Calculations with VASP at the LDA level have now been completed for 13 sheets that contain tellurium, and the table gives their work function and density of states near the Fermi level. These results rest on structures relaxed earlier with PBE+D3(BJ).

| crystal | form | work function (eV) | DOS within 0.2 eV of the Fermi level (states/eV per atom) |
|---|---|---|---|
| Ti4Te6SeS | single layer | 5.13 | 0.48 |
| WTeC | 2 layers | 4.50 | 0.46 |
| ZrTi2SnTe8 | single layer | 5.21 | 0.46 |
| ZrSnTe4 | single layer | 5.43 | 0.37 |
| HfTeS | parallel, S over Te | 5.51 | 0.37 |
| SnTeS | 2 layers | 5.66 | 0.37 |
| ZrTe2 | single layer | 5.13 | 0.34 |
| MoTe2 | 3 layers | 4.71 | 0.34 |
| CuTe | 2 layers | 4.59 | 0.34 |
| HfTiTe2Se2 | 2 layers | 5.25 | 0.30 |
| LaYTe6 | single layer | 5.12 | 0.23 |
| ZrHf2Te3Se3 | single layer | 5.15 | 0.20 |
| WTe2 | single layer | 4.63 | 0.18 |

Among these crystals, Ti4Te6SeS has the highest density of states near the Fermi level (0.48 states/eV per atom) and WTe2 the lowest (0.18 states/eV per atom). Here, density of states near the Fermi level seems unrelated to work function.

For the rest of the table the mean density of states near the Fermi level is 0.32 states/eV per atom, whereas the 3 crystals that contain titanium average 0.41 states/eV per atom. Close in work function, at 5.13 eV and 5.15 eV, Ti4Te6SeS and ZrHf2Te3Se3 still lie well apart in density of states near the Fermi level, with 0.48 states/eV per atom and 0.20 states/eV per atom.